This log entry collects the maximum shift of a host atom and outward shift of the neighbours of 7 point defects in crystals that contain magnesium, calculated at the r2SCAN level in the unnamed code.

| crystal | crystal structure | defect | max. shift of a host atom (Å) | mean outward shift of neighbours (Å) |
|---|---|---|---|---|
| Mg4ZrHfO8 | C2/m | Hf-on-Mg antisite (6-fold site), cell of 28 atoms | 0.167 | 0.006 |
| MgTiO3 | – | Ti-on-Mg antisite, sheet, cell of 30 atoms | 0.146 | -0.106 |
| Mg2Cd2Te3Se | Pmmm | Se vacancy, cell of 31 atoms | 0.327 | 0.272 |
| MgS | P3m1 | S-on-Mg antisite (site 7 of 8), cell of 64 atoms | 0.124 | 0.096 |
| Mg7ZnS8 | Cmmm | Mg vacancy (site 2 of 4), cell of 31 atoms | 0.086 | 0.083 |
| Mg4P2Se | P4/mmm | P-on-Se antisite, cell of 28 atoms | 0.114 | -0.097 |
| MgAl3B8 | Pmmm | Al vacancy (site 2 of 2), cell of 47 atoms | 0.104 | 0.010 |

The largest maximum shift of a host atom in the table belongs to the Se vacancy in Mg2Cd2Te3Se (0.327 Å), the smallest maximum shift of a host atom to the Mg vacancy in Mg7ZnS8 (0.086 Å). No clear relation between maximum shift of a host atom and outward shift of the neighbours shows up in this table.